The following 7 crystals of space group Pm were calculated with BLYP in SIESTA, and the table reports their minimum direct gaps. The geometries were taken from an earlier relaxation performed with PBE. The mean atomic mass column follows from the formula of each crystal and is included for reference.

| crystal | minimum direct gap (eV) | mean atomic mass (u) |
|---|---|---|
| ScIn2BN4 | 1.1 | 43 |
| TaVO5 | 1.4 | 45 |
| ScAl2BN4 | 2.6 | 21 |
| ScGa2BN4 | 2.7 | 31 |
| TaNbO5 | 2.3 | 51 |
| Al3BN4 | 4.5 | 18 |
| TaSbO5 | 1.4 | 55 |

- The minimum direct gap is largest for Al3BN4 and smallest for ScIn2BN4, with values of 4.5 eV and 1.1 eV respectively.
- A higher mean atomic mass usually goes with a smaller minimum direct gap in this table.
- TaNbO5 and ScIn2BN4 run counter to this tendency. TaNbO5 has the higher mean atomic mass of the two, 51 u against 43 u, but a larger minimum direct gap, 2.3 eV against 1.1 eV.
- Splitting the table by whether the crystals contain boron gives mean minimum direct gaps of 2.7 eV for those 4 and 1.7 eV for the rest.
- No consistent direction of the minimum direct gap is seen down the group: ScAl2BN4 2.6 eV, ScGa2BN4 2.7 eV, ScIn2BN4 1.1 eV.